Table of change in volume per atom and maximum atomic spin moment for point defects in crystals that contain selenium

Each row of the table is one of 10 point defects in crystals that contain selenium. The columns hold change in volume per atom and maximum atomic spin moment. These were obtained from calculations with r2SCAN in the unnamed plane-wave code.

| crystal | crystal structure | defect | change in volume (%) | max. spin moment of an atom (μB) |
|---|---|---|---|---|
| MnGa2Se4 | I-4 | Al-doped, cell of 35 atoms | -0.53 | 4.3 |
| Bi2SeO2 | I4/mmm | 6.25% Ru | -0.82 | 3.3 |
| Cu3PSe4 | Pmn2_1 | Co-doped, cell of 32 atoms | -0.04 | 1.9 |
| Cu2ZnSnSe4 | I-4 | Ni-doped, cell of 40 atoms | -2.17 | 1.3 |
| InCuSe2 | I-42d | Ta-doped, cell of 32 atoms | -0.53 | 1.1 |
| CdSe | wurtzite | Pd-doped, cell of 36 atoms | -0.95 | 0.9 |
| InAg2BSe4 | I-4 | Ti-doped, cell of 32 atoms | -1.23 | 0.9 |
| MgSe | wurtzite | Ge-doped, cell of 48 atoms | 0.67 | 0.7 |
| Tl3AsSe3 | R3m | Ti-doped, cell of 28 atoms | -2.23 | 0.6 |
| Na4SeSO8 | F222 | Cl-doped, cell of 28 atoms | 8.08 | 0.2 |

The change in volume per atom is largest for Cl-doped Na4SeSO8 (8.08 %) and smallest for Ti-doped Tl3AsSe3 (-2.23 %). Knowing the maximum atomic spin moment of a crystal in this table says little about its change in volume per atom.